## Maximum atomic spin moment, degree of spin polarisation near the Fermi level and Fermi velocity across crystals that contain copper

Using the unnamed code at the r2SCAN level, we have calculated the maximum atomic spin moment, degree of spin polarisation near the Fermi level and Fermi velocity of 9 crystals that contain copper, and the table below sets them side by side. All crystal structures had first been relaxed with PBE, and the calculations were then carried out on those structures.

| crystal | structure | max. spin moment of an atom (μB) | degree of spin polarisation (%) | mean Fermi velocity (×10⁵ m/s) |
|---|---|---|---|---|
| GaCuO2 | P3m1 | 0.2 | 58.8 | 1.74 |
| NiCu2Ru | Cm | 0.6 | 47.8 | 2.49 |
| CuAuPtRu | Pmm2 | 1.2 | 3.8 | 3.44 |
| NiCuIr | Fmm2 | 0.8 | 52.0 | 3.44 |
| CoNiCu | Fmm2 | 2.0 | 64.9 | 3.69 |
| Co2CuAg | P4mm | 2.0 | 58.0 | 4.17 |
| Co2Cu | I4/mmm | 1.9 | 62.2 | 4.25 |
| CoCu | WC type | 1.9 | 45.1 | 5.22 |
| CoCu3 | Fm-3m | 1.9 | 33.0 | 7.56 |

- In most cases, a crystal with a larger maximum atomic spin moment also has a higher Fermi velocity, though this should be read as a tendency rather than a strict rule.
- The tendency does not hold for CoNiCu and CoCu. With a larger maximum atomic spin moment (2.0 μB against 1.9 μB), CoNiCu still has a lower Fermi velocity (3.69 ×10⁵ m/s against 5.22 ×10⁵ m/s).
- Another case of this kind is Co2CuAg set beside CoCu3: the maximum atomic spin moment of Co2CuAg is larger (2.0 μB versus 1.9 μB), whereas its Fermi velocity is lower, 4.17 ×10⁵ m/s against 7.56 ×10⁵ m/s for CoCu3.